**Crystals that contain nitrogen: calculated densities of states at the Fermi level**

We calculated the densities of states at the Fermi level of 6 crystals that contain nitrogen with PBEsol, using VASP, and the results are collected in the table. Before these calculations, the structures had been relaxed with a different method, PBE. The column for mean atomic mass is determined by the formula alone, not by the calculations.

| crystal | structure | mean atomic mass (u) | DOS at the Fermi level (states/eV per atom) |
|---|---|---|---|
| Hf5CN4 | I4/m | 96 | 0.25 |
| ZrHfCN | P-6m2 | 74 | 0.25 |
| Zr5CN4 | I4/m | 52 | 0.27 |
| ZrTi2N3 | Immm | 38 | 0.43 |
| V5CN4 | I4/m | 32 | 0.76 |
| Ti5CN4 | I4/m | 31 | 0.38 |

If we change only one element and move it down its group, the density of states at the Fermi level falls at each step: Ti5CN4 0.38 states/eV per atom, Zr5CN4 0.27 states/eV per atom, Hf5CN4 0.25 states/eV per atom. There is an inverse tendency here: a higher density of states at the Fermi level usually comes with a lower mean atomic mass. The tendency does not always hold. For ZrTi2N3 the density of states at the Fermi level is 0.43 states/eV per atom, for Ti5CN4 it is 0.38 states/eV per atom. The mean atomic mass of ZrTi2N3 is 38 u, which is higher than the 31 u of Ti5CN4.